Table of sheets that contain sulfur with ionisation energy, electron affinity and band gap

This table holds ionisation energy, electron affinity and band gap of 6 sheets that contain sulfur. None of it is measured. I calculated everything with LAK in VASP. All structures had been relaxed with PBE+D3(BJ) first.

| crystal | form | ionisation energy (eV) | electron affinity (eV) | band gap (eV) |
|---|---|---|---|---|
| MoS2 | single layer | 6.2 | 4.2 | 1.947 |
| ZrHfSe2S2 | single layer | 6.2 | 5.1 | 1.115 |
| TiSn4S10 | 2 layers | 7.0 | 5.7 | 1.208 |
| PtS2 | single layer | 6.8 | 4.5 | 2.215 |
| WS2 | 2 layers | 5.4 | 3.9 | 1.554 |
| HfS2 | single layer | 6.8 | 5.0 | 1.817 |

TiSn4S10 has the largest electron affinity in the table, 5.7 eV. WS2 has the smallest, 3.9 eV. Where the ionisation energy is higher, the electron affinity is mostly larger as well. PtS2 and ZrHfSe2S2 go against this. PtS2 has the higher ionisation energy (6.8 eV against 6.2 eV), yet its electron affinity is smaller: 4.5 eV against 5.1 eV.